Calculations with rVV10 in the unnamed plane-wave code supply the defect formation energy, gap between filled and empty levels and outward shift of the neighbours of the 11 point defects in crystals that contain tungsten gathered in the following table.

| crystal | crystal structure | defect | defect formation energy (eV) | gap between filled and empty levels (eV) | mean outward shift of neighbours (Å) |
|---|---|---|---|---|---|
| W2TeSe3 | Imm2 | W-on-Te antisite, cell of 24 atoms | 4.46 | 0.000 | -0.21 |
| WMoTe2S2 | P-6m2 | Te-on-W antisite, cell of 24 atoms | 4.42 | 0.000 | 0.15 |
| WMo2Te4Se2 | P-6m2 | Mo vacancy, cell of 35 atoms | 2.53 | 0.000 | -0.08 |
| W2Mo2Se3S5 | P3m1 | Mo vacancy (site 2 of 2), cell of 35 atoms | 5.04 | 0.000 | 0.02 |
| W4Te7Se | Pm | W vacancy (site 1 of 4), cell of 23 atoms | 2.11 | 0.045 | 0.03 |
| W3MoS8 | P-6m2 | W vacancy (site 2 of 2), cell of 35 atoms | 5.15 | 0.069 | 0.00 |
| WMo3Te5S3 | Cm | Mo vacancy (site 3 of 3), cell of 23 atoms | 4.01 | 0.142 | -0.13 |
| W2MoS6 | Cm | W-on-S antisite (site 2 of 6), cell of 36 atoms | 6.02 | 0.243 | -0.01 |
| W4Se7S | Pm | Se vacancy (site 5 of 7), cell of 23 atoms | 2.98 | 0.479 | -0.08 |
| W2Se3S | P3m1 | Se vacancy (site 1 of 3), cell of 23 atoms | 2.73 | 0.591 | -0.09 |
| WMo3S8 | P-6m2 | W-on-Mo antisite (site 1 of 2), cell of 48 atoms | 0.19 | 0.816 | 0.00 |

Across these crystals, the gap between filled and empty levels does not follow the outward shift of the neighbours in any evident way. Of the crystals listed, the Te-on-W antisite in WMoTe2S2 has the largest outward shift of the neighbours, 0.15 Å, and the W-on-Te antisite in W2TeSe3 the smallest, -0.21 Å.

Defect energies refer to neutral defects, with atoms exchanged with the pure elements.